## Table of mean nearest-neighbour distance, density of states near the Fermi level and surface energy for films that contain vanadium

The table lists the mean nearest-neighbour distance, density of states near the Fermi level and surface energy of 11 films that contain vanadium. All values were calculated with PBEsol in GPAW 26.7.0.

| crystal | crystal structure | film | mean nearest-neighbour distance (Å) | DOS within 0.2 eV of the Fermi level (states/eV per atom) | surface energy (J/m²) |
|---|---|---|---|---|---|
| TaVC(11-20) | P3m1 | 4.5 Å | 2.0123 | 0.914 | 3.61 |
| V2C(10-10) | CdI2 type | 5.0 Å | 1.9657 | 1.323 | 3.56 |
| VW(010) | Cmmm | 4.4 Å | 2.5298 | 1.405 | 3.24 |
| VNi2(001) | Immm | 7.5 Å | 2.4637 | 1.421 | 3.08 |
| VWSi4(010) | Cmmm | 7.8 Å | 2.5057 | 0.638 | 2.55 |
| V2ZnAl(110) | P4/mmm | 5.5 Å | 2.5449 | 1.098 | 2.14 |
| TiVSi4(010) | Amm2 | 5.2 Å | 2.4703 | 0.739 | 2.13 |
| VP(10-10) | NiAs type | 5.3 Å | 2.3391 | 0.968 | 1.87 |
| VWGe4(110) | C2/m | 6.1 Å | 2.5692 | 0.563 | 1.85 |
| V2Ga5(100) | P4/mbm | 13.3 Å | 2.5896 | 0.671 | 1.81 |
| VC(001) | rock salt | 8.2 Å | 1.9854 | 0.599 | 1.49 |

The density of states near the Fermi level of VNi2(001) is 1.421 states/eV per atom, the highest in the table. The density of states near the Fermi level of VWGe4(110) is 0.563 states/eV per atom, the lowest. The surface energy and the density of states near the Fermi level tend to rise together. Where the surface energy is higher, the density of states near the Fermi level is mostly higher too.

The tendency fails for TaVC(11-20) and VNi2(001). Of the two, TaVC(11-20) has the higher surface energy, with 3.61 J/m² against 3.08 J/m². But the density of states near the Fermi level of TaVC(11-20) is lower: 0.914 states/eV per atom against 1.421 states/eV per atom. TaVC(11-20) and V2C(10-10) have nearly the same surface energy, 3.61 J/m² and 3.56 J/m². Their density of states near the Fermi level differs clearly, 0.914 states/eV per atom against 1.323 states/eV per atom.